**The Young's modulus, heat capacity at 300 K and Debye temperature of crystals that contain arsenic**

For 11 crystals that contain arsenic, the Young's modulus, heat capacity at 300 K and Debye temperature were calculated with PBEsol using Quantum ESPRESSO 7.5 and are given below.

```json
[
  {"crystal": "BAs (wurtzite)", "Young's modulus (GPa)": 298, "isobaric heat capacity at 300 K (J/(K·mol of atoms))": 17.20, "elastic Debye temperature (K)": 682.07},
  {"crystal": "NbAsP (Cm)", "Young's modulus (GPa)": 253, "isobaric heat capacity at 300 K (J/(K·mol of atoms))": 22.39, "elastic Debye temperature (K)": 511.27},
  {"crystal": "AlBAs2 (P-4m2)", "Young's modulus (GPa)": 153, "isobaric heat capacity at 300 K (J/(K·mol of atoms))": 20.44, "elastic Debye temperature (K)": 476.53},
  {"crystal": "Al2AsP (R-3m)", "Young's modulus (GPa)": 126, "isobaric heat capacity at 300 K (J/(K·mol of atoms))": 23.75, "elastic Debye temperature (K)": 458.11},
  {"crystal": "Al2AsP (I-42d)", "Young's modulus (GPa)": 109, "isobaric heat capacity at 300 K (J/(K·mol of atoms))": 21.39, "elastic Debye temperature (K)": 443.80},
  {"crystal": "GaAlAs2 (P-4m2)", "Young's modulus (GPa)": 104, "isobaric heat capacity at 300 K (J/(K·mol of atoms))": 22.71, "elastic Debye temperature (K)": 353.42},
  {"crystal": "Mg3As2 (C2/m)", "Young's modulus (GPa)": 67, "isobaric heat capacity at 300 K (J/(K·mol of atoms))": 23.70, "elastic Debye temperature (K)": 326.07},
  {"crystal": "LiCdAs (half-Heusler)", "Young's modulus (GPa)": 80, "isobaric heat capacity at 300 K (J/(K·mol of atoms))": 23.79, "elastic Debye temperature (K)": 298.05},
  {"crystal": "Mg6SbAs3 (Cm)", "Young's modulus (GPa)": 56, "isobaric heat capacity at 300 K (J/(K·mol of atoms))": 23.95, "elastic Debye temperature (K)": 285.35},
  {"crystal": "BaMg2SbAs (C2/m)", "Young's modulus (GPa)": 73, "isobaric heat capacity at 300 K (J/(K·mol of atoms))": 24.06, "elastic Debye temperature (K)": 279.14},
  {"crystal": "InAs (wurtzite)", "Young's modulus (GPa)": 67, "isobaric heat capacity at 300 K (J/(K·mol of atoms))": 23.83, "elastic Debye temperature (K)": 234.40}
]
```

A higher heat capacity at 300 K mostly goes with a lower Debye temperature. The trend does not hold for Al2AsP (R-3m) and GaAlAs2. Although the heat capacity at 300 K of Al2AsP (R-3m) is higher (23.75 J/(K·mol of atoms) versus 22.71 J/(K·mol of atoms)), its Debye temperature, 458.11 K, is higher than that of GaAlAs2, 353.42 K.